Calculations with PBEsol in VASP 6.6.1 give the surface energy and band gap of the 11 films that contain gallium shown in the table.

```
crystal            crystal structure    film  surface energy (J/m²)  band gap (eV)
GaCuSeS(11-20)                  P3m1   7.7 Å                   0.20          0.715
Ga3SbS4(100)                  I4/mmm  10.8 Å                   0.26          0.000
Ga2In2BiP3(010)                   Cm   4.1 Å                   0.43          1.435
Ga3InAs4(010)                     Cm   4.1 Å                   0.48          1.718
GaIn4As3P2(11-20)                R3m   6.3 Å                   0.60          0.416
Al2GaSb3(010)                     Cm  19.6 Å                   0.60          0.512
Ga5SbAs4(010)                   Imm2  10.2 Å                   0.67          0.287
AlGa(10-10)                     R-3m   6.7 Å                   0.76          0.000
Ga2CO(11-20)                    P3m1   8.3 Å                   1.21          0.000
AlGaInN3(11-20)                 P3m1   6.1 Å                   1.80          0.000
VGaC2(11-20)                     R3m   4.9 Å                   2.08          0.000
```

GaCuSeS(11-20) has the lowest surface energy (0.20 J/m²), and VGaC2(11-20) the highest (2.08 J/m²). In most cases the band gap is smaller where the surface energy is higher. The tendency does not hold for GaIn4As3P2(11-20) and Ga3SbS4(100): the surface energy of GaIn4As3P2(11-20) is higher (0.60 J/m² against 0.26 J/m²), while its band gap is larger (0.416 eV against 0.000 eV).